The following table presents calculated values of the mean nearest-neighbour distance, formation energy, elastic constant C13 and Poisson's ratio for 12 crystals of space group P4/mmm. The calculations were performed in MACE with MACE-MPA-0.

| crystal | mean nearest-neighbour distance (Å) | formation energy (eV/atom) | C13 (GPa) | Poisson's ratio |
|---|---|---|---|---|
| BaPbSO2 | 2.487 | -1.396 | 14.67 | 0.2636 |
| Mg2SnPBr3 | 2.825 | -0.875 | 16.09 | 0.2696 |
| Sc2AlCo | 2.770 | -0.423 | 68.70 | 0.2712 |
| Ba2GePbO6 | 2.183 | -2.008 | 72.15 | 0.2545 |
| YMgNO | 2.262 | -2.122 | 91.75 | 0.2048 |
| Al5CuWMo | 2.632 | -0.200 | 98.88 | 0.3059 |
| Ca2TiRuO6 | 2.098 | -2.531 | 119.68 | 0.3281 |
| In3Ni9C | 2.348 | -0.063 | 121.98 | 0.3097 |
| Ti5Cu3 | 2.701 | -0.098 | 125.86 | 0.3471 |
| Ba2SrRu3O9 | 2.173 | -1.871 | 130.57 | 0.3367 |
| ZrNbN2 | 2.264 | -1.341 | 171.89 | 0.3537 |
| InPt2Ir | 2.838 | -0.175 | 172.75 | 0.3462 |

- Crystals with a higher Poisson's ratio tend to have a higher elastic constant C13 as well, although the relation is not strict.
- Mg2SnPBr3 departs from this tendency: its Poisson's ratio is higher than that of YMgNO (0.2696 against 0.2048), yet its elastic constant C13 is lower (16.09 GPa against 91.75 GPa).
- Among these crystals, the Poisson's ratio is highest for ZrNbN2 (0.3537) and lowest for YMgNO (0.2048).